Point defects in crystals that contain oxygen: gap between filled and empty levels and change in volume per atom

I calculated the gap between filled and empty levels and change in volume per atom of 6 point defects in crystals that contain oxygen with r2SCAN+SOC, using the unnamed plane-wave code, and the values are collected in the table below.

| crystal | crystal structure | defect | gap between filled and empty levels (eV) | change in volume (%) |
|---|---|---|---|---|
| Al2O3 | R-3c | 4.17% Br | 0.0 | 7.27 |
| SnO2 | Pbcn | Si-doped, cell of 24 atoms | 0.6 | 7.18 |
| ZnO | wurtzite | Te-doped, cell of 36 atoms | 0.5 | 3.45 |
| Ta2O5 | Pmmn | 12.5% V | 1.9 | -1.69 |
| ZnSnO3 | R-3 | 25% Ta | 0.0 | 1.12 |
| LuVO4 | I4_1/a | 12.5% Se | 1.4 | 15.41 |

There is no pattern I can make out linking change in volume per atom to gap between filled and empty levels for these crystals.